Below are the outward shift of the neighbours, gap between filled and empty levels, defect formation energy and maximum shift of a host atom of 6 oxygen vacancies in crystals that contain oxygen. Each value comes from a PBE calculation carried out in Quantum ESPRESSO.

```
crystal  crystal structure                                               defect  mean outward shift of neighbours (Å)  gap between filled and empty levels (eV)  defect formation energy (eV)  max. shift of a host atom (Å)
ScAl3O6                 Cm           O vacancy (next to 3 Al), cell of 29 atoms                                 -0.10                                      2.86                           6.4                           0.18
NbO2                I4_1/a            O vacancy (site 1 of 2), cell of 23 atoms                                 -0.04                                      0.00                           5.7                           0.32
LaYO3                 P3m1            O vacancy (4-fold site), cell of 29 atoms                                  0.00                                      0.65                           6.5                           0.10
ZrO2              I4_1/amd                          O vacancy, cell of 29 atoms                                  0.00                                      0.81                           6.3                           0.06
ZnBeO2                P3m1  O vacancy (next to 3 Be and 1 Zn), cell of 35 atoms                                  0.11                                      1.56                           5.0                           0.40
Ta3VO10               Amm2            O vacancy (site 5 of 6), cell of 27 atoms                                  0.48                                      0.00                           4.5                           0.54
```

On the whole, the maximum shift of a host atom is smaller where the defect formation energy is higher, although the rule is not strict. One exception is the O vacancy in ScAl3O6, which has a higher defect formation energy than the O vacancy in ZrO2 (6.4 eV against 6.3 eV) but a larger maximum shift of a host atom (0.18 Å against 0.06 Å). At 0.54 Å, the maximum shift of a host atom of the O vacancy in Ta3VO10 is the largest in the table. At the other end stands the O vacancy in ZrO2, whose maximum shift of a host atom of 0.06 Å is the smallest. All defects considered here are neutral, with energies given for atoms exchanged with the pure elements.